The table below lists the band gaps of 14 crystals of the CsCl type, calculated with G0W0@PBE in VASP. All calculations start from structures previously relaxed with PBEsol. The mean atomic mass depends only on the formula, so it is not a result of the calculations.

| crystal | band gap (eV) | mean atomic mass (u) |
|---|---|---|
| CsAu | 1.87 | 164.94 |
| CsBr | 6.91 | 106.41 |
| RbI | 5.57 | 106.18 |
| CsCl | 7.83 | 84.18 |
| RbBr | 6.59 | 82.69 |
| CoPd | 0.00 | 82.68 |
| MnRu | 0.00 | 78.00 |
| CsF | 9.01 | 75.95 |
| RbCl | 7.71 | 60.46 |
| KBr | 6.50 | 59.50 |
| CoNi | 0.00 | 58.81 |
| LiBr | 5.03 | 43.42 |
| KCl | 7.80 | 37.27 |
| LiCl | 6.72 | 21.20 |

Set against the mean atomic mass, the band gap of these crystals shows no evident trend.